## Table of band gap and density for crystals that contain oxygen

Listed below are 10 crystals that contain oxygen with their band gap and density. All values were computed with PBEsol using VASP 6.6.1.

| crystal | structure | band gap (eV) | density (g/cm³) |
|---|---|---|---|
| Zr2TiPb3O9 | P3m1 | 2.78 | 8.04 |
| LaCoO3 | R-3c | 0.00 | 7.56 |
| HfGe3O8 | Amm2 | 1.72 | 7.00 |
| Ba3LaTaAl3O12 | Amm2 | 0.00 | 6.89 |
| Sr2SnPbO6 | P4mm | 0.00 | 6.86 |
| Sr2MgWO6 | Fm-3m | 2.83 | 6.46 |
| VInO4 | P-42_1m | 0.83 | 5.63 |
| Fe2SiO4 | spinel | 0.00 | 4.99 |
| KTaO3 | Cmcm | 4.11 | 4.49 |
| Ti3VO8 | Immm | 0.00 | 4.38 |

With almost equal densities, 7.00 g/cm³ for HfGe3O8 and 6.89 g/cm³ for Ba3LaTaAl3O12, the two crystals still differ markedly in band gap: 1.72 eV against 0.00 eV. Knowing the density of a crystal in this table says little about its band gap. Calculations with PBEsol typically give band gaps smaller than those measured.